The table lists formation energy and lattice parameter a for 11 crystals of space group Im-3, all computed with PBE in VASP.

| crystal | formation energy (eV/atom) | a (Å) |
|---|---|---|
| CaTi4Cu3O12 | -2.31 | 7.46 |
| CaCu3Ru4O12 | -1.09 | 7.47 |
| SrCu3Ru4O12 | -1.09 | 7.50 |
| BaCu3Ru4O12 | -1.05 | 7.54 |
| LaFe4P12 | -0.64 | 7.82 |
| La12Ni6Pb | -0.32 | 10.26 |
| CaNi4Sb12 | -0.22 | 9.31 |
| BaFe4Sb12 | -0.19 | 9.25 |
| TbFe4Sb12 | -0.17 | 9.17 |
| CaV4Sb12 | -0.04 | 9.63 |
| Tb12Mn6Pb | 0.04 | 9.79 |

The formation energy ranges from -2.31 eV/atom for CaTi4Cu3O12 to 0.04 eV/atom for Tb12Mn6Pb. The formation energy and the lattice parameter a tend to move together: higher formation energy, larger lattice parameter a. One exception is TbFe4Sb12. Its formation energy is higher than that of La12Ni6Pb (-0.17 eV/atom vs -0.32 eV/atom), but its lattice parameter a is smaller (9.17 Å vs 10.26 Å).